The table below lists maximum shift of a host atom, maximum atomic spin moment, gap between filled and empty levels and outward shift of the neighbours for 8 nitrogen vacancies in crystals that contain nitrogen, all calculated with r2SCAN in VASP.

```
crystal   crystal structure                                     defect  max. shift of a host atom (Å)  max. spin moment of an atom (μB)  gap between filled and empty levels (eV)  mean outward shift of neighbours (Å)
Al2GaN3                  Cm  N vacancy (site 1 of 6), cell of 35 atoms                           0.17                              0.16                                      0.31                                 −0.07
GaAlN2                   Cm  N vacancy (site 2 of 6), cell of 35 atoms                           0.12                              0.17                                      0.18                                 −0.05
Al5GaN6                P31m  N vacancy (site 1 of 3), cell of 35 atoms                           0.08                              0.20                                      0.32                                 −0.04
AlBN2                   R3m  N vacancy (site 1 of 4), cell of 31 atoms                           0.08                              0.11                                      0.08                                 −0.03
AlN             zinc blende                N vacancy, cell of 31 atoms                           0.01                              0.03                                      0.00                                  0.01
Al5InN6                  R3  N vacancy (site 4 of 4), cell of 23 atoms                           0.05                              0.06                                      0.00                                  0.04
Li2MnN2               P-3m1                N vacancy, cell of 44 atoms                           0.06                              3.27                                      0.00                                  0.05
Mg2AlIN2              I-4m2                N vacancy, cell of 29 atoms                           0.21                              0.10                                      0.23                                  0.07
```

- Among the 3 crystals that contain gallium, the gap between filled and empty levels averages 0.27 eV. The remaining crystals average 0.06 eV.
- Crystals with a larger gap between filled and empty levels tend to have a larger maximum shift of a host atom as well.
- Against the trend, the N vacancy in Al5GaN6 combines a larger gap between filled and empty levels than the N vacancy in Mg2AlIN2 (0.32 eV versus 0.23 eV) with a smaller maximum shift of a host atom (0.08 Å versus 0.21 Å).